# Screening point defects in crystals that contain oxygen by change in volume per atom, maximum atomic spin moment and distance to the site's neighbours

For each of 13 point defects in crystals that contain oxygen, we calculated the change in volume per atom, maximum atomic spin moment and distance to the site's neighbours with r2SCAN, using VASP.

| crystal | crystal structure | defect | change in volume (%) | max. spin moment of an atom (μB) | mean distance to neighbours (Å) |
|---|---|---|---|---|---|
| Ca3WO6 | P2_1/c | 8.33% Cl | 6.440 | 0.680 | 2.575 |
| In2O3 | R-3c | 25% Cd | 2.088 | 0.161 | 2.284 |
| Zr3N2O3 | Cmc2_1 | 25% C | 1.334 | 0.375 | 2.221 |
| TiSi3O8 | P2/m | 6.25% N | 0.911 | 0.599 | 1.822 |
| TiVO3 | R3c | Mn-doped, cell of 40 atoms | 0.517 | 4.356 | 2.132 |
| TaNbO5 | P2_1/m | 5% N | 0.491 | 0.558 | 2.107 |
| MgO | wurtzite | 6.25% N | 0.481 | 0.538 | 2.050 |
| CdCO3 | R-3c | 25% B | 0.284 | 0.237 | 1.363 |
| BiFeO3 | R3c | Mn-doped, cell of 30 atoms | -0.034 | 3.973 | 2.014 |
| Fe2TeO6 | P4_2/mnm | 4.17% N | -0.146 | 4.169 | 1.941 |
| MgZnO2 | Cm | 25% Ni | -0.294 | 1.687 | 1.969 |
| CrO2 | P4_2/mnm | Fe-doped, cell of 24 atoms | -0.822 | 2.248 | 1.887 |
| NbCrO4 | I-4m2 | 12.5% N | -0.869 | 2.544 | 1.934 |

The largest change in volume per atom in the table, 6.440 %, is found for Ca3WO6 with 8.33% Cl. At the other end, NbCrO4 with 12.5% N has the smallest change in volume per atom, -0.869 %. Sorting the table by change in volume per atom shows the distance to the site's neighbours mostly increasing along with it.

TiSi3O8 with 6.25% N goes against the trend when set beside Mn-doped BiFeO3. Its change in volume per atom is larger, 0.911 % against -0.034 %, while its distance to the site's neighbours is smaller, 1.822 Å against 2.014 Å. Likewise, CdCO3 with 25% B has a larger change in volume per atom than MgZnO2 with 25% Ni (0.284 % and -0.294 %), and yet the distance to the site's neighbours is smaller for CdCO3 with 25% B, with 1.363 Å as opposed to 1.969 Å for MgZnO2 with 25% Ni.